# Computed elastic constant C33, Poisson's ratio, lattice parameter c and elastic constant C44 across crystals with the wurtzite structure

For 8 crystals with the wurtzite structure, the elastic constant C33, Poisson's ratio, lattice parameter c and elastic constant C44 shown below come from calculations with SevenNet-l3i5+D3(BJ), run in SevenNet.

```
crystal  C33 (GPa)  Poisson's ratio   c (Å)  C44 (GPa)
CdTe            67            0.384  7.5671       9.36
CdSe            77            0.389  7.0926      10.20
CdS             89            0.399  6.7867      10.77
InAs            87            0.329  7.0471      18.68
GaAs           124            0.314  6.5807      21.91
AlAs           136            0.321  6.5565      24.67
ZnO            199            0.376  5.2656      34.44
SiC            469            0.268  5.0354     102.91
```

Here lattice parameter c and elastic constant C33 rank the crystals in exactly opposite ways. On average, the lattice parameter c comes to 7.1488 Å for the 3 crystals that contain cadmium, and to 6.0971 Å for the rest. Looking at lattice parameter c alone, CdTe leads with 7.5671 Å, and SiC trails with 5.0354 Å.